# Ionisation energy, band gap and electron affinity for a set of films that contain aluminium

Consider 14 films that contain aluminium. For each of them, ionisation energy, band gap and electron affinity were calculated with RPBE, using SIESTA 5.4.2, and the results are collected in the table. The crystal structures used here had previously been relaxed with PBE.

<table>
<tr><th>crystal</th><th>crystal structure</th><th>film</th><th>ionisation energy (eV)</th><th>band gap (eV)</th><th>electron affinity (eV)</th></tr>
<tr><td>AlGaS3(100)</td><td>C2/m</td><td>7.6 Å</td><td>5.8</td><td>1.4</td><td>4.47</td></tr>
<tr><td>AlIn4As5(11-20)</td><td>R3m</td><td>4.3 Å</td><td>5.0</td><td>1.8</td><td>3.23</td></tr>
<tr><td>ScAlO3(001)</td><td>C2/m</td><td>6.4 Å</td><td>6.0</td><td>3.9</td><td>2.13</td></tr>
<tr><td>AlCuSe2(110)</td><td>I-42d</td><td>6.0 Å</td><td>5.3</td><td>0.8</td><td>4.55</td></tr>
<tr><td>Al5As4P(100)</td><td>Imm2</td><td>4.0 Å</td><td>5.5</td><td>2.1</td><td>3.38</td></tr>
<tr><td>AlGaPN(11-20)</td><td>P3m1</td><td>5.3 Å</td><td>5.2</td><td>1.1</td><td>4.09</td></tr>
<tr><td>Al4GaAs5(100)</td><td>Imm2</td><td>8.1 Å</td><td>5.1</td><td>1.3</td><td>3.84</td></tr>
<tr><td>AlAs(11-20)</td><td>wurtzite</td><td>8.1 Å</td><td>5.3</td><td>1.8</td><td>3.52</td></tr>
<tr><td>Sc2AlN3(001)</td><td>I4/mmm</td><td>6.5 Å</td><td>2.6</td><td>0.8</td><td>1.82</td></tr>
<tr><td>YAlO3(11-20)</td><td>R-3c</td><td>8.0 Å</td><td>6.1</td><td>4.0</td><td>2.15</td></tr>
<tr><td>AlGa4P5(100)</td><td>I-4m2</td><td>3.9 Å</td><td>5.5</td><td>2.1</td><td>3.41</td></tr>
<tr><td>GaAlP2(11-20)</td><td>R3m</td><td>5.8 Å</td><td>5.4</td><td>0.6</td><td>4.84</td></tr>
<tr><td>AlB2P3(11-20)</td><td>P3m1</td><td>6.8 Å</td><td>5.2</td><td>0.8</td><td>4.43</td></tr>
<tr><td>ScAl3Ga2N6(010)</td><td>C2/m</td><td>8.9 Å</td><td>4.7</td><td>0.3</td><td>4.45</td></tr>
</table>

- As a rule, though not without exceptions, a larger band gap goes together with a higher ionisation energy in this table.
- Against the tendency, AlIn4As5(11-20) combines a larger band gap than GaAlP2(11-20) (1.8 eV against 0.6 eV) with an ionisation energy that is lower (5.0 eV against 5.4 eV).
- We find a further exception in Al4GaAs5(100) and AlCuSe2(110). Although Al4GaAs5(100) has the larger band gap of the two, 1.3 eV compared with 0.8 eV, its ionisation energy (5.1 eV) is lower than that of AlCuSe2(110) (5.3 eV).
- The band gap ranges from 0.3 eV for ScAl3Ga2N6(010) up to 4.0 eV for YAlO3(11-20).